**Comparing crystals that contain gallium by effective electron mass and minimum direct gap**

This page gives calculated effective electron mass and minimum direct gap for 9 crystals that contain gallium. The calculations were done in GPAW 26.7.0 at the r2SCAN level. All geometries were relaxed with PBE+D3(BJ) beforehand. The mean atomic mass is not a calculated result. It follows directly from the formula.

```json
[
  {"crystal": "GaInS2", "structure": "P-6m2", "mean atomic mass (u)": 62.2, "electron mass (mₑ)": 0.2, "minimum direct gap (eV)": 1.45},
  {"crystal": "Ga3InSe4", "structure": "P3m1", "mean atomic mass (u)": 80.0, "electron mass (mₑ)": 0.1, "minimum direct gap (eV)": 1.07},
  {"crystal": "LaGaTe3", "structure": "P3m1", "mean atomic mass (u)": 118.3, "electron mass (mₑ)": 0.4, "minimum direct gap (eV)": 0.50},
  {"crystal": "Ga3InS4", "structure": "P3m1", "mean atomic mass (u)": 56.5, "electron mass (mₑ)": 0.5, "minimum direct gap (eV)": 1.73},
  {"crystal": "GaInS2", "structure": "P6_3mc", "mean atomic mass (u)": 62.2, "electron mass (mₑ)": 0.2, "minimum direct gap (eV)": 1.41},
  {"crystal": "Ga4In4Se7S", "structure": "P3m1", "mean atomic mass (u)": 82.7, "electron mass (mₑ)": 0.1, "minimum direct gap (eV)": 0.89},
  {"crystal": "Ga2SeS", "structure": "P6_3mc", "mean atomic mass (u)": 62.6, "electron mass (mₑ)": 0.4, "minimum direct gap (eV)": 1.68},
  {"crystal": "LiGaBr4", "structure": "Cmmm", "mean atomic mass (u)": 66.0, "electron mass (mₑ)": 0.3, "minimum direct gap (eV)": 1.51},
  {"crystal": "Al3Ga5S8", "structure": "P3m1", "mean atomic mass (u)": 42.9, "electron mass (mₑ)": 0.7, "minimum direct gap (eV)": 2.53}
]
```

- If we split the table, the 5 crystals that contain indium average 0.2 mₑ in effective electron mass, and the remaining ones 0.5 mₑ.
- There is a rough trend that the minimum direct gap is larger where the effective electron mass is larger.
- LaGaTe3 and GaInS2 (P-6m2) go the other way. Although the effective electron mass of LaGaTe3 (0.4 mₑ) is larger than that of GaInS2 (P-6m2) (0.2 mₑ), the minimum direct gap of LaGaTe3 (0.50 eV) is smaller than that of GaInS2 (P-6m2) (1.45 eV).